Using PBEsol in Quantum ESPRESSO, we calculated the mean nearest-neighbour distance, Poisson's ratio and Young's modulus of 7 crystals that contain ruthenium, which the table below summarizes.

```
crystal,structure,mean nearest-neighbour distance (Å),Poisson's ratio,Young's modulus (GPa)
LiGa2Ru,Heusler,2.5897,0.341,128.1
ScTiRu2,P4/mmm,2.6848,0.300,233.5
TaCo2Ru,P4/mmm,2.6016,0.286,365.4
IrRu,P-3m1,2.6256,0.290,466.5
Sc3Rh2Ru,P-3m1,2.7410,0.306,181.9
Al2Ru,I4/mmm,2.5824,0.208,312.2
RuWSi2,Heusler,2.5733,0.373,193.8
```

The highest Young's modulus in the set belongs to IrRu, at 466.5 GPa, while LiGa2Ru has the lowest Young's modulus, at 128.1 GPa. Crystals with a higher Young's modulus tend to have a lower Poisson's ratio. The trend does not hold for IrRu and Al2Ru. Although the Young's modulus of IrRu is higher (466.5 GPa compared with 312.2 GPa), its Poisson's ratio is higher, at 0.290 against 0.208.